In the table below are the density and formation energy of 17 crystals of space group P2/m that contain nickel. These values were not taken from elsewhere but calculated by us with PBEsol in the unnamed plane-wave code. The mean atomic mass depends only on the formula, so it is not an outcome of the calculations.

| crystal | mean atomic mass (u) | density (g/cm³) | formation energy (eV/atom) |
|---|---|---|---|
| Ni2CuAuSn4 | 107 | 9.621 | -0.2288 |
| TiNiTe4 | 103 | 7.069 | -0.3805 |
| CoNiCuAgSn4 | 95 | 8.664 | -0.1095 |
| Ni2CuAgSn4 | 95 | 8.610 | -0.1637 |
| Ni2CuPdSn4 | 95 | 8.851 | -0.3022 |
| Fe3Ni4Pd3Pt2 | 93 | 12.134 | -0.0954 |
| VNiI2F | 76 | 6.016 | -0.6774 |
| Co3Ni4Pt | 76 | 11.383 | -0.0275 |
| Co3Ni2Cu3 | 61 | 9.369 | 0.1137 |
| Co3Ni5 | 59 | 9.395 | -0.0033 |
| Fe3Co2Ni7 | 58 | 9.104 | -0.0675 |
| MnFe2Co2Ni7 | 58 | 9.051 | -0.0569 |
| Mn3Co2Ni7 | 58 | 9.031 | -0.0404 |
| MnFe4Ni5 | 57 | 8.854 | -0.0261 |
| CoNiIrRuSi8 | 53 | 6.349 | -0.4801 |
| HfNi2MoSi8 | 51 | 5.802 | -0.3151 |
| FeNiP4 | 40 | 5.121 | -0.5701 |

On the whole, crystals with a higher density also tend to have a higher formation energy, although the trend is not without exceptions. Against this trend, Ni2CuAuSn4 combines a higher density than MnFe4Ni5 (9.621 g/cm³ versus 8.854 g/cm³) with a formation energy that is lower (-0.2288 eV/atom versus -0.0261 eV/atom). The mean formation energy of the 8 crystals that contain cobalt is -0.0839 eV/atom. The crystals that remain have a mean formation energy of -0.3066 eV/atom. The formation energy ranges from -0.6774 eV/atom for VNiI2F up to 0.1137 eV/atom for Co3Ni2Cu3. Calculations of this kind do not show whether all of these crystals can actually be made, and some of them exist only on paper.